## Computed surface energy and mean nearest-neighbour distance across films with (110) faces

Here you will find 8 films with (110) faces together with their surface energy and mean nearest-neighbour distance. Every value comes from an EAM calculation run in LAMMPS.

| crystal | crystal structure | film | surface energy (J/m²) | mean nearest-neighbour distance (Å) |
|---|---|---|---|---|
| Co(110) | fcc | 20.0 Å | 2.6 | 2.476 |
| TaWMo(110) | I4mm | 6.7 Å | 2.2 | 2.726 |
| Co2Ag(110) | I4/mmm | 3.8 Å | 1.5 | 2.478 |
| AlNi(110) | CsCl type | 8.1 Å | 1.9 | 2.444 |
| Ta(110) | bcc | 14.1 Å | 2.0 | 2.810 |
| CoCu3(110) | Pmmm | 8.1 Å | 1.6 | 2.502 |
| W(110) | bcc | 17.9 Å | 2.3 | 2.696 |
| CoNi2Cu2(110) | I4/mmm | 5.3 Å | 1.8 | 2.494 |

We see no clear connection between mean nearest-neighbour distance and surface energy across these crystals. The highest surface energy in this set belongs to Co(110) (2.6 J/m²). The lowest belongs to Co2Ag(110) (1.5 J/m²).